### Summary of density and volume per atom for crystals of space group P6/mmm

For 9 crystals of space group P6/mmm we calculated the density and volume per atom with PBE in VASP 6.6.1. The values are set out in the following table. The mean atomic mass is not a calculated result: it follows directly from the chemical formula.

| crystal | density (g/cm³) | volume per atom (Å³) | mean atomic mass (u) |
|---|---|---|---|
| ScTa2 | 11.33 | 19.9 | 136 |
| Sc3Re | 6.57 | 20.3 | 80 |
| SmBeB4 | 6.20 | 9.0 | 34 |
| HfB3 | 5.44 | 16.1 | 53 |
| TeS2 | 5.24 | 20.2 | 64 |
| Li2ZrO2 | 4.21 | 10.8 | 27 |
| LuSi2Ge3 | 3.67 | 33.9 | 75 |
| LiSi3N2 | 2.85 | 11.6 | 20 |
| ScAl3N3 | 2.27 | 17.5 | 24 |

LuSi2Ge3 shows the largest volume per atom in the table, at 33.9 Å³, whilst SmBeB4 shows the smallest, at 9.0 Å³. On the whole, crystals with a higher mean atomic mass also have a larger volume per atom. Compare ScTa2 with LuSi2Ge3: mean atomic mass 136 u against 75 u, volume per atom 19.9 Å³ against 33.9 Å³. Here the higher mean atomic mass comes with a smaller volume per atom, contrary to the tendency. PBE typically overestimates volumes slightly, which leaves densities slightly underestimated.